Mean nearest-neighbour distance, maximum atomic spin moment and density across crystals of three elements

I ran PBEsol calculations in Quantum ESPRESSO 7.5 on 10 crystals of three elements, and the table below collects their mean nearest-neighbour distance, maximum atomic spin moment and density. The mean atomic mass is not a calculated result. It follows directly from the formula.

| crystal | mean nearest-neighbour distance (Å) | max. spin moment of an atom (μB) | density (g/cm³) | mean atomic mass (u) |
|---|---|---|---|---|
| Fe6CoPt5 (P4/mmm) | 2.6120 | 2.9 | 14.60 | 114 |
| FeNiPd2 (P2/m) | 2.6055 | 3.1 | 10.43 | 82 |
| YRu3Sn2 (P6/mmm) | 2.7336 | 0.2 | 9.18 | 105 |
| NbZn2Fe (P4/mmm) | 2.6068 | 2.5 | 8.37 | 70 |
| MnZnO3 (I4/mcm) | 1.9022 | 2.1 | 5.94 | 34 |
| Y6Fe3Cu (P-3) | 2.7342 | 0.8 | 5.90 | 76 |
| SrMnO3 (P6_3/mmc) | 2.0530 | 2.4 | 5.21 | 38 |
| Cr3Fe2O8 (R3m) | 1.8897 | 3.3 | 4.87 | 30 |
| V2Mn2O7 (C2/m) | 1.7974 | 3.7 | 4.05 | 29 |
| Li6CoCl8 (Fm-3m) | 2.4698 | 2.5 | 2.47 | 26 |

Y6Fe3Cu has the largest mean nearest-neighbour distance here (2.7342 Å), while V2Mn2O7 has the smallest (1.7974 Å). Where the mean atomic mass is higher, the mean nearest-neighbour distance is usually larger too. I note an exception in Fe6CoPt5 and Y6Fe3Cu. The mean atomic mass is 114 u for Fe6CoPt5 and 76 u for Y6Fe3Cu, and the mean nearest-neighbour distance is 2.6120 Å and 2.7342 Å, so the mean nearest-neighbour distance of Fe6CoPt5 is smaller.